Computed lattice parameter a, density of states near the Fermi level and density for crystals of space group P3m1 that contain sulfur

The following table gives the lattice parameter a, density of states near the Fermi level and density of 8 crystals of space group P3m1 that contain sulfur, as calculated with LDA in GPAW.

```
crystal     a (Å)  DOS within 0.2 eV of the Fermi level (states/eV per atom)  density (g/cm³)
Re2Se3S     3.128                                                       0.67              9.9
NbMoSe2S2   3.256                                                       0.46              6.1
TaWSe2S2    3.257                                                       0.43              8.6
ZnCu3S4     3.603                                                       0.60              4.7
GePbCS      3.193                                                       0.47              7.5
NbVTeS3     3.291                                                       0.86              5.4
Re2TeSeS2   3.231                                                       0.82              9.5
TaSn2Se3S3  3.587                                                       0.24              6.4
```

The density of states near the Fermi level ranged from 0.24 states/eV per atom for TaSn2Se3S3 to 0.86 states/eV per atom for NbVTeS3. Ordering the crystals by lattice parameter a did not bring their density of states near the Fermi level into any evident pattern. Although the lattice parameter a of ZnCu3S4, 3.603 Å, was close to that of TaSn2Se3S3, 3.587 Å, their density of states near the Fermi level differed markedly, at 0.60 states/eV per atom and 0.24 states/eV per atom.